### Crystals that contain magnesium and their band gaps

Below you'll find the band gaps of 7 crystals that contain magnesium. Everything was calculated in VASP at the TPSS level. The atomic positions and cells were relaxed with PBE+D3(BJ) first. Just to be clear, the mean atomic mass comes from the formula, not from the calculations.

```
crystal      structure  band gap (eV)  mean atomic mass (u)
MgSn3O4           P4mm           0.98                  55.6
Mg2SnBr6          C2/m           2.83                  71.9
Mg2PbBr6           R3m           2.78                  81.7
Mg2PbIBr5           Pm           2.84                  86.9
Mg2PbI3Br3          Pm           2.44                  97.4
Mg4Pb2I11Br         Pm           2.53                 110.4
Mg2PbI6            R3m           2.56                 113.0
```

The range of band gap runs from 0.98 eV for MgSn3O4 up to 2.84 eV for Mg2PbIBr5. If you try to line up band gap against mean atomic mass here, no pattern really shows up. One caveat: whether all of these crystals can be made is not something this kind of calculation shows, and some exist only on paper.